**Effective electron mass and Poisson's ratio of crystals of space group Amm2 that contain oxygen**

This table gives effective electron mass and Poisson's ratio for 7 crystals of space group Amm2 that contain oxygen. The values are not measured. They were calculated with PBE, using VASP.

| crystal | electron mass (mₑ) | Poisson's ratio |
|---|---|---|
| Ba2TiPbO6 | 0.772 | 0.248 |
| Li8SiGeO8 | 0.650 | 0.249 |
| ZrTiPb2O6 | 0.956 | 0.310 |
| NbInPb2O6 | 0.800 | 0.358 |
| Mg2ZnCdO4 | 0.259 | 0.371 |
| MgZn2CdO4 | 0.183 | 0.372 |
| Zn3CdO4 | 0.100 | 0.378 |

In general, the Poisson's ratio is lower where the effective electron mass is larger, although there are exceptions. Compare ZrTiPb2O6 and Ba2TiPbO6. ZrTiPb2O6 has the larger effective electron mass, 0.956 mₑ against 0.772 mₑ. Its Poisson's ratio, however, is higher: 0.310 against 0.248.